Shown below are 15 films with (111) faces with their band gap, electron affinity and ionisation energy. All values were calculated with HSE06 using VASP. Before these calculations, the structures were relaxed with a different method, PBEsol.

```
crystal        crystal structure                              film  band gap (eV)  electron affinity (eV)  ionisation energy (eV)
Ge3F(111)                      –  10 Å, H-capped, F at the surface            0.9                     6.7                   7.585
Si3F(111)                      –   9 Å, H-capped, F at the surface            1.6                     5.6                   7.157
Si3Cl(111)                     –  9 Å, H-capped, Cl at the surface            1.6                     4.6                   6.177
Ag2O(111)                  Pn-3m                            10.9 Å            1.5                     4.2                   5.729
Si3Br(111)                     –  9 Å, H-capped, Br at the surface            1.6                     4.2                   5.799
Cs2GeCl6(111)              Fm-3m                            17.7 Å            3.6                     3.9                   7.538
Cu2O(111)                  Pn-3m                             9.7 Å            1.9                     3.7                   5.674
CeO2(111)               fluorite                             6.2 Å            3.5                     3.6                   7.093
Si3H(111)                      –   9 Å, H-capped, H at the surface            1.8                     3.4                   5.226
Si(111)                  diamond                   6.3 Å, H-capped            2.1                     3.2                   5.340
Li2Se(111)          antifluorite                            13.7 Å            4.0                     1.2                   5.178
CaF2(111)               fluorite                            15.6 Å            8.6                     1.1                   9.669
SrF2(111)               fluorite                            13.3 Å            8.2                     1.1                   9.302
Sr3H2F4(111)                   –            10 Å, H at the surface            5.4                     1.0                   6.441
C(111)                   diamond                  12.3 Å, H-capped            3.3                     0.8                   4.168
```

As a rule, a larger band gap goes with a smaller electron affinity, though the pattern is not strict. The trend does not hold everywhere. Compared with Si3H(111), Cs2GeCl6(111) has a larger band gap (3.6 eV against 1.8 eV), but its electron affinity is larger (3.9 eV against 3.4 eV). The largest electron affinity in the table belongs to Ge3F(111) (6.7 eV), the smallest to C(111) (0.8 eV).